### Status of the change in volume per atom and distance to the site's neighbours calculations for point defects in crystals that contain palladium

This report covers 11 point defects in crystals that contain palladium. For each of them I calculated the change in volume per atom and distance to the site's neighbours with PET-OMAD-S in UPET, and the table gives the values.

<table>
<tr><th>crystal</th><th>crystal structure</th><th>defect</th><th>change in volume (%)</th><th>mean distance to neighbours (Å)</th></tr>
<tr><td>PdAs2</td><td>Pa-3</td><td>Sn-doped, cell of 24 atoms</td><td>1.6</td><td>2.598</td></tr>
<tr><td>TiPd3</td><td>P6_3/mmc</td><td>8.33% Au</td><td>1.1</td><td>2.758</td></tr>
<tr><td>PdSe2</td><td>Pa-3</td><td>6.25% Sb</td><td>1.0</td><td>2.628</td></tr>
<tr><td>HfPdSi</td><td>Pnma</td><td>25% Zr</td><td>0.5</td><td>3.033</td></tr>
<tr><td>Pd</td><td>fcc</td><td>3.7% Ta</td><td>0.4</td><td>2.715</td></tr>
<tr><td>LaPd2Ge2</td><td>I4/mmm</td><td>10% Ga</td><td>0.1</td><td>2.523</td></tr>
<tr><td>Pd3B</td><td>Pnma</td><td>12.5% C</td><td>0.0</td><td>2.127</td></tr>
<tr><td>ZnPdP4</td><td>Pc</td><td>Cu-doped, cell of 24 atoms</td><td>-0.1</td><td>2.568</td></tr>
<tr><td>PdSb</td><td>NiAs type</td><td>Cd-doped, cell of 32 atoms</td><td>-0.4</td><td>2.802</td></tr>
<tr><td>PdBi</td><td>NiAs type</td><td>As-doped, cell of 32 atoms</td><td>-1.4</td><td>2.617</td></tr>
<tr><td>ZrFePdSi2</td><td>I-4m2</td><td>Mo-doped, cell of 25 atoms</td><td>-1.6</td><td>3.003</td></tr>
</table>

The values of distance to the site's neighbours do not follow the change in volume per atom in any obvious way. Among these results, Pd3B with 12.5% C has the smallest distance to the site's neighbours (2.127 Å) and HfPdSi with 25% Zr the largest distance to the site's neighbours (3.033 Å).